The work function, density of states near the Fermi level, mean nearest-neighbour distance and surface energy in the following table were computed in VASP 6.6.1 with PBE, for 11 films that contain nitrogen.

```
crystal	crystal structure	film	work function (eV)	DOS within 0.2 eV of the Fermi level (states/eV per atom)	mean nearest-neighbour distance (Å)	surface energy (J/m²)
CrN(11-20)	WC type	9.4 Å	4.547	0.932	1.9708	2.55
HfTi3N4(010)	C2/m	7.7 Å	3.164	0.570	2.0379	2.70
ZrTiN(100)	Pmn2_1	6.4 Å	3.075	1.031	2.0448	2.21
TiMoN2(10-10)	P-3m1	5.0 Å	4.294	0.522	2.0471	1.77
TiNb2CN2(110)	I4mm	4.4 Å	3.149	0.581	2.0938	1.28
HfTiN2(11-20)	P-6m2	9.2 Å	3.838	0.582	2.0951	2.54
ZrHfN2(11-20)	P-6m2	4.8 Å	3.672	0.663	2.1138	2.43
Hf2TiN3(010)	Immm	8.9 Å	2.291	0.507	2.1435	1.46
TaN(11-20)	WC type	7.4 Å	4.422	0.542	2.1520	3.07
Zr2HfN3(001)	I4/mmm	6.9 Å	2.119	0.346	2.2256	1.42
ZrHfN(010)	Cmmm	15.4 Å	3.301	0.652	2.2331	2.11
```

Crystals with a higher surface energy mostly have a larger work function as well. This does not hold for HfTi3N4(010) and TiMoN2(10-10). Although HfTi3N4(010) has a higher surface energy, 2.70 J/m² against 1.77 J/m², its work function of 3.164 eV is smaller than the 4.294 eV of TiMoN2(10-10). TaN(11-20) has the highest surface energy in the table, 3.07 J/m², and TiNb2CN2(110) the lowest, 1.28 J/m².